Mean nearest-neighbour distance and density of states at the Fermi level across crystals that contain silicon

For 15 crystals that contain silicon, mean nearest-neighbour distance and density of states at the Fermi level were calculated with PBEsol in VASP 6.6.1 and are tabulated below. Unlike the other columns, the mean atomic mass is fixed by the formula alone.

| crystal | mean nearest-neighbour distance (Å) | DOS at the Fermi level (states/eV per atom) | mean atomic mass (u) |
|---|---|---|---|
| NiSiN2 (P3m1) | 1.778 | 0.60 | 29 |
| NbSiC2 (P6_3mc) | 1.953 | 0.41 | 36 |
| SiGeC (P3m1) | 2.008 | 0.21 | 38 |
| NiSi2 (I4/mmm) | 2.311 | 0.57 | 38 |
| NiSi (P2_13) | 2.342 | 0.31 | 43 |
| NiSi (rock salt) | 2.342 | 0.59 | 43 |
| HfTi2NiSi4 (Pm) | 2.417 | 0.57 | 56 |
| PtSi (Pnma) | 2.422 | 0.22 | 112 |
| Si9Pb (C2) | 2.508 | 0.34 | 46 |
| TaSi2 (Fddd) | 2.544 | 0.31 | 79 |
| TaNbSi2 (R-3m) | 2.550 | 0.62 | 83 |
| HfSi2 (Fddd) | 2.623 | 0.30 | 78 |
| HfSi (rock salt) | 2.649 | 0.25 | 103 |
| InSi (rock salt) | 2.774 | 0.49 | 71 |
| HfSi (CsCl type) | 2.815 | 1.25 | 103 |

The mean atomic mass appears unrelated to the density of states at the Fermi level within this set. The density of states at the Fermi level ranges from 0.21 states/eV per atom for SiGeC to 1.25 states/eV per atom for HfSi (CsCl type).